**Crystals that contain yttrium: calculated mean nearest-neighbour distance and heat capacity at 300 K**

Here we have 8 crystals that contain yttrium, and for each of them the mean nearest-neighbour distance and heat capacity at 300 K as calculated with PBEsol. The calculations were run in VASP 6.6.1.

| crystal | mean nearest-neighbour distance (Å) | isobaric heat capacity at 300 K (J/(K·mol of atoms)) |
|---|---|---|
| YMg2B6 (R-3m) | 2.06 | 17.06 |
| YN (P6_3/mmc) | 2.30 | 20.51 |
| NaYO2 (R-3m) | 2.34 | 21.54 |
| YAl2Si2 (P-3m1) | 2.58 | 22.46 |
| YS (rock salt) | 2.73 | 23.48 |
| YIr (CsCl type) | 2.93 | 24.64 |
| YMg (CsCl type) | 3.25 | 24.89 |
| YAg (CsCl type) | 3.10 | 25.43 |

If we compare the heat capacity at 300 K with the mean nearest-neighbour distance, we find that the two rise together for the most part. The tendency does not always hold. For YAg the heat capacity at 300 K is 25.43 J/(K·mol of atoms), for YMg it is 24.89 J/(K·mol of atoms). The mean nearest-neighbour distance of YAg is 3.10 Å, which is smaller than the 3.25 Å of YMg. The largest mean nearest-neighbour distance in the table belongs to YMg, at 3.25 Å, and the smallest to YMg2B6, at 2.06 Å.